Below we give the elastic constant C13 and shear modulus for 8 crystals of two elements, as calculated with MACE-MPA-0 in MACE.

| crystal | structure | C13 (GPa) | shear modulus (GPa) |
|---|---|---|---|
| PtBi2 | I4/mmm | 26.4 | 9 |
| InAs | wurtzite | 29.1 | 22 |
| SiGe11 | P3m1 | 38.0 | 43 |
| Si9Ge | R3m | 40.9 | 48 |
| Cu3Rh | R-3m | 89.3 | 63 |
| Mn2Al | I4/mmm | 126.6 | 85 |
| TaAl3 | I4/mmm | 71.3 | 115 |
| WC | WC type | 313.0 | 256 |

A higher elastic constant C13 mostly goes with a higher shear modulus in this set. One exception is Cu3Rh: its elastic constant C13 is higher than that of TaAl3 (89.3 GPa against 71.3 GPa), yet its shear modulus is lower (63 GPa against 115 GPa). WC has the highest elastic constant C13 in the table (313.0 GPa), and PtBi2 has the lowest elastic constant C13 (26.4 GPa).